Minimum direct gaps across crystals of space group Cmmm that contain oxygen

The table below lists the minimum direct gaps of 11 crystals of space group Cmmm that contain oxygen, calculated with PBE0 in the unnamed code. The crystal structures used here had been relaxed beforehand with PBE. The mean atomic mass in the table is not a calculated result but follows directly from the chemical formula.

```
crystal    minimum direct gap (eV)  mean atomic mass (u)
BaCaZr2O6                      5.6                 45.59
Zr2HfSiO8                      4.8                 43.08
GeSnO4                         3.2                 42.56
SnSiO4                         4.4                 35.13
Zr2TiSiO8                      4.0                 32.20
TiGeO4                         3.6                 30.75
ZrSiO4                         3.8                 30.55
ZrTi3O8                        4.4                 30.23
SiGeO4                         5.4                 27.45
Mg3ZnO4                        5.8                 25.29
TiSiO4                         3.4                 23.32
```

Plotted against each other, the mean atomic mass and the minimum direct gap of these crystals scatter without a clear trend. With a mean atomic mass of 43.08 u for Zr2HfSiO8 and 42.56 u for GeSnO4, the two are close in this respect, whereas the minimum direct gap is 4.8 eV for Zr2HfSiO8 and 3.2 eV for GeSnO4.